### Calculated density, lattice parameter a and minimum direct gap of crystals of space group P3m1 that contain nitrogen

Listed here are 8 crystals of space group P3m1 that contain nitrogen with their density, lattice parameter a and minimum direct gap, all calculated at the LDA level using Quantum ESPRESSO 7.5.

| crystal | density (g/cm³) | a (Å) | minimum direct gap (eV) |
|---|---|---|---|
| BeCdNCl | 4.35 | 3.539 | 0.5 |
| YInN2 | 6.01 | 3.689 | 0.7 |
| Al3InN4 | 4.59 | 3.181 | 1.5 |
| ScInN2 | 5.45 | 3.504 | 1.6 |
| ScGaN2 | 4.78 | 3.327 | 2.5 |
| Sc3BN4 | 3.50 | 3.327 | 2.6 |
| ScAl3N4 | 3.40 | 3.175 | 3.0 |
| ScAlN2 | 3.49 | 3.300 | 3.3 |

Of these crystals, ScAlN2 has the largest minimum direct gap, at 3.3 eV, whilst BeCdNCl has the smallest minimum direct gap, at 0.5 eV. On the whole, the lattice parameter a is smaller where the minimum direct gap is larger. Compare Sc3BN4 and Al3InN4: 2.6 eV against 1.5 eV for the minimum direct gap, but 3.327 Å against 3.181 Å for the lattice parameter a, so the lattice parameter a of Sc3BN4 is larger despite its larger minimum direct gap. The minimum direct gap decreases step by step along ScAlN2 3.3 eV, ScGaN2 2.5 eV, ScInN2 1.6 eV, in which only one element changes down its group.

With LDA, volumes are generally slightly smaller than measured ones, so densities are slightly overestimated.